The table lists the elastic constant C33 and elastic constant C13 of 8 crystals of space group P3m1, calculated with PBEsol in the unnamed plane-wave code.

| crystal | C33 (GPa) | C13 (GPa) |
|---|---|---|
| TaVCN | 834 | 132 |
| B4PN3 | 777 | 158 |
| NbVC | 420 | 125 |
| V3Al2WC2 | 337 | 127 |
| Si5Sn | 166 | 40 |
| Sc3GaIn2N6 | 127 | 122 |
| MgGeSbN | 98 | 27 |
| HfNbRu2N4 | 40 | 26 |

The highest elastic constant C33 in the table belongs to TaVCN, 834 GPa, the lowest to HfNbRu2N4, 40 GPa. As a rule, where the elastic constant C33 is higher, the elastic constant C13 is higher too. Exceptions exist. For TaVCN, the elastic constant C33 is 834 GPa and the elastic constant C13 132 GPa, for B4PN3 they are 777 GPa and 158 GPa, so the elastic constant C33 of TaVCN is higher while its elastic constant C13 is lower. The 3 crystals that contain vanadium have a mean elastic constant C33 of 530 GPa, the others one of 242 GPa.